Crystals of space group Cmcm and their computed Debye temperature and longitudinal speed of sound

This table covers 14 crystals of space group Cmcm. The columns give Debye temperature and longitudinal speed of sound, calculated with PET-OMAD-S using UPET.

```
crystal,elastic Debye temperature (K),longitudinal speed of sound (km/s)
Pb3SeS2,194,3.25
Zr2HfN3,563,6.80
Ga2Tl2Te3Se,156,2.53
InI,133,2.34
Al2Cu,373,5.56
CaGa,297,4.39
MoO3,464,6.40
Hf3AlC,343,4.59
K2LiSb,186,3.22
ZrPt,255,4.31
BaSn,144,2.75
Sc3AlGaN5,856,9.34
CsAg2I3,98,1.82
Mg3VN3,658,7.85
```

Where the longitudinal speed of sound is higher, the Debye temperature is usually higher too. One exception involves BaSn and Ga2Tl2Te3Se. Of the two, BaSn has the higher longitudinal speed of sound, 2.75 km/s to 2.53 km/s. Its Debye temperature, at 144 K, is lower than the 156 K of Ga2Tl2Te3Se.